What follows is a table of 17 crystals that contain magnesium. The density, bulk modulus and Debye temperature given for each were calculated in MACE with MACE-MPA-0+D3(BJ).

\begin{tabular}{lrrr}
\hline
crystal & density (g/cm³) & bulk modulus (GPa) & elastic Debye temperature (K) \\
\hline
MgSc3HfIn3O12 (C2) & 4.995 & 105 & 320.5 \\
Mg6SiGe2 (Immm) & 2.853 & 58 & 432.5 \\
MgTaVO6 (Amm2) & 4.009 & 63 & 284.1 \\
LiMg2AlSe4 (I-42m) & 3.405 & 47 & 268.7 \\
Mg2Zn3O5 (Imm2) & 4.475 & 134 & 452.2 \\
Mg2Zn5O7 (R3m) & 4.782 & 134 & 432.8 \\
Mg4HfSiO8 (F-43m) & 4.847 & 157 & 584.8 \\
Mg2ZnCdO4 (Amm2) & 4.419 & 101 & 334.7 \\
Mg2ZnBe2O5 (Imm2) & 3.652 & 138 & 644.3 \\
Mg2SiGeO6 (Cm) & 4.198 & 159 & 580.6 \\
MgSn5O6 (Cm) & 5.517 & 49 & 219.5 \\
Mg4Zn3O7 (R3m) & 5.006 & 170 & 662.0 \\
SrMgTi2O6 (Fm-3m) & 4.344 & 186 & 696.8 \\
CaMg2Bi2 (P-3m1) & 5.755 & 40 & 213.9 \\
CaMg2ZnCd2Se6 (Cm) & 4.248 & 46 & 177.2 \\
Ca2MgHg3O6 (C2/m) & 6.957 & 79 & 226.4 \\
BaNa2MgN2O8 (P-3) & 3.658 & 66 & 451.6 \\
\hline
\end{tabular}

Of all the crystals in the table, SrMgTi2O6 has the highest bulk modulus, 186 GPa, and CaMg2Bi2 the lowest, 40 GPa. On the whole, the Debye temperature is higher where the bulk modulus is higher. This is a tendency, not a strict law. Compare MgSc3HfIn3O12 with BaNa2MgN2O8. The bulk modulus is 105 GPa for MgSc3HfIn3O12 and 66 GPa for BaNa2MgN2O8, so that of MgSc3HfIn3O12 is higher. Even so, the Debye temperature of MgSc3HfIn3O12, 320.5 K, is lower than that of BaNa2MgN2O8, 451.6 K. Ca2MgHg3O6 and Mg6SiGe2 also do not follow the tendency. With 79 GPa, the bulk modulus of Ca2MgHg3O6 is higher than the 58 GPa of Mg6SiGe2, while the Debye temperature of Ca2MgHg3O6, 226.4 K, is lower than that of Mg6SiGe2, 432.5 K.